This table summarises the minimum optical phonon frequency, transverse speed of sound, elastic constant C12 and effective hole mass of 15 crystals that contain selenium. Each value comes from a PBEsol calculation run in VASP 6.6.1.

<table>
<tr><th>crystal</th><th>min. optical phonon at Γ (cm⁻¹)</th><th>transverse speed of sound (km/s)</th><th>C12 (GPa)</th><th>hole mass (mₑ)</th></tr>
<tr><td>NaScSe2 (R-3m)</td><td>129.49</td><td>2.67</td><td>27</td><td>0.4</td></tr>
<tr><td>SrMnSeO6 (P312)</td><td>127.68</td><td>3.44</td><td>109</td><td>3.3</td></tr>
<tr><td>SrCa2Se3 (P-3m1)</td><td>86.29</td><td>2.78</td><td>26</td><td>0.4</td></tr>
<tr><td>Sr3SeO2 (P-3m1)</td><td>79.15</td><td>2.91</td><td>47</td><td>0.6</td></tr>
<tr><td>BaTiSe3 (P3m1)</td><td>77.95</td><td>1.94</td><td>51</td><td>0.8</td></tr>
<tr><td>LiMg2AlSe4 (I-42m)</td><td>71.95</td><td>2.16</td><td>34</td><td>0.6</td></tr>
<tr><td>LiBiSe2 (R-3m)</td><td>70.47</td><td>1.94</td><td>27</td><td>0.8</td></tr>
<tr><td>MgPbSe2 (R-3m)</td><td>66.83</td><td>2.15</td><td>37</td><td>0.2</td></tr>
<tr><td>CsKCdSe2 (P-4m2)</td><td>52.76</td><td>1.44</td><td>20</td><td>1.1</td></tr>
<tr><td>Mg4Te3Se (P-4m2)</td><td>42.46</td><td>1.82</td><td>24</td><td>0.4</td></tr>
<tr><td>BeCd2Te2Se (I-4m2)</td><td>40.71</td><td>1.89</td><td>26</td><td>0.2</td></tr>
<tr><td>KAu3Se2 (P-3m1)</td><td>39.48</td><td>0.97</td><td>19</td><td>0.3</td></tr>
<tr><td>Cd2TeSe (P-4m2)</td><td>37.48</td><td>1.59</td><td>28</td><td>0.1</td></tr>
<tr><td>GaAuSiSe4 (I-4)</td><td>33.67</td><td>1.80</td><td>22</td><td>0.3</td></tr>
<tr><td>MgCd3Se3S (R3m)</td><td>28.56</td><td>1.79</td><td>43</td><td>0.3</td></tr>
</table>

The transverse speed of sound and the minimum optical phonon frequency broadly move together: crystals with a higher transverse speed of sound mostly show a higher minimum optical phonon frequency. For GaAuSiSe4 and CsKCdSe2 the pattern is reversed: GaAuSiSe4 has the higher transverse speed of sound (1.80 km/s vs 1.44 km/s) but the lower minimum optical phonon frequency (33.67 cm⁻¹ vs 52.76 cm⁻¹). SrMnSeO6 tops the table for transverse speed of sound with 3.44 km/s, while KAu3Se2 comes last with 0.97 km/s.